# Crystals that contain manganese: degree of spin polarisation near the Fermi level and maximum atomic spin moment

For 10 crystals that contain manganese, the degree of spin polarisation near the Fermi level and maximum atomic spin moment were calculated with rev-vdW-DF2 in VASP 6.6.1 and collected in the table below. Before these calculations, all structures had been relaxed using PBE.

| crystal | degree of spin polarisation (%) | max. spin moment of an atom (μB) |
|---|---|---|
| MnNi (CsCl type) | 62 | 3.468 |
| MnNiP (P-62m) | 60 | 2.335 |
| Mn5Co3Pt2 (P4/mmm) | 55 | 3.691 |
| MnFe2Co (P4mm) | 52 | 2.584 |
| MnCoP (P-62m) | 34 | 2.683 |
| MnAuP (P-62m) | 31 | 3.687 |
| Ta3Mn3Sb2 (Pmm2) | 27 | 2.321 |
| MnPtP (P-62m) | 10 | 3.117 |
| MnCuP (P-62m) | 4 | 2.512 |
| MnBi (NiAs type) | 2 | 3.434 |

Of the crystals listed, MnNi had the highest degree of spin polarisation near the Fermi level, 62 %, and MnBi had the lowest degree of spin polarisation near the Fermi level, 2 %. No clear relation between the degree of spin polarisation near the Fermi level and the maximum atomic spin moment appeared in this table.